Point defects in crystals that contain germanium: maximum shift of a host atom and outward shift of the neighbours

The table lists 6 point defects in crystals that contain germanium with their maximum shift of a host atom and outward shift of the neighbours, calculated with MACE-MPA-0 in MACE.

| crystal | crystal structure | defect | max. shift of a host atom (Å) | mean outward shift of neighbours (Å) |
|---|---|---|---|---|
| Si4GeC | P3m1 | Si vacancy (site 2 of 4), cell of 23 atoms | 0.40 | 0.14 |
| Ge2SnN4 | Imma | Sn-on-Ge antisite (6-fold site), cell of 28 atoms | 0.11 | 0.10 |
| Ge3Sn3N8 | R3 | N vacancy (next to 3 Ge), cell of 27 atoms | 0.33 | 0.08 |
| MoSiGe | I4mm | Si vacancy, cell of 26 atoms | 0.17 | −0.01 |
| Si5Ge | C2/m | Si vacancy (site 3 of 3), cell of 35 atoms | 0.25 | −0.21 |
| Ge7C | P3m1 | Ge vacancy (site 2 of 7), cell of 31 atoms | 0.37 | −0.31 |

The maximum shift of a host atom does not follow the outward shift of the neighbours in any clear way here. The Si vacancy in Si4GeC has the largest maximum shift of a host atom (0.40 Å) and the Sn-on-Ge antisite in Ge2SnN4 the smallest maximum shift of a host atom (0.11 Å).